Computed minimum direct gap, electron affinity and ionisation energy for films with (010) faces

For 10 films with (010) faces, the minimum direct gap, electron affinity and ionisation energy were calculated with r2SCAN+rVV10. The calculations were performed with the unnamed plane-wave code, and the results are collected in the table. The structures used here were obtained from a previous relaxation with r2SCAN.

\begin{tabular}{lrrrrr}
\hline
crystal & crystal structure & film & minimum direct gap (eV) & electron affinity (eV) & ionisation energy (eV) \\
\hline
SnPb4Te2S3(010) & I4mm & 12.5 Å & 0.6 & 3.4 & 4.0 \\
Cu2GeSe3(010) & Cc & 11.9 Å & 0.3 & 4.6 & 4.9 \\
CdPbAsP(010) & Cc & 12.9 Å & 0.4 & 4.7 & 5.1 \\
GaIn3P4(010) & Cm & 10.2 Å & 1.6 & 4.1 & 5.4 \\
Cd2Hg3Te3Se2(010) & Cm & 9.2 Å & 1.2 & 4.3 & 5.5 \\
ZnCd2Hg3Te3S3(010) & Cm & 6.5 Å & 1.2 & 4.3 & 5.6 \\
Al2Ga2AsP3(010) & Cm & 5.9 Å & 0.7 & 5.0 & 5.7 \\
PbSO3(010) & P2\_1/m & 8.0 Å & 2.9 & 3.3 & 6.2 \\
TaVO5(010) & P2\_1/m & 7.5 Å & 2.1 & 5.0 & 7.0 \\
AlGaO3(010) & Cc & 8.4 Å & 3.7 & 3.7 & 7.4 \\
\hline
\end{tabular}

In general, a larger minimum direct gap is accompanied by a higher ionisation energy. This trend is not followed by GaIn3P4(010) and Al2Ga2AsP3(010). For GaIn3P4(010), the minimum direct gap is 1.6 eV and the ionisation energy is 5.4 eV, while for Al2Ga2AsP3(010) they are 0.7 eV and 5.7 eV. Thus the minimum direct gap of GaIn3P4(010) is larger, but its ionisation energy is lower. The ionisation energy is highest for AlGaO3(010) (7.4 eV) and lowest for SnPb4Te2S3(010) (4.0 eV).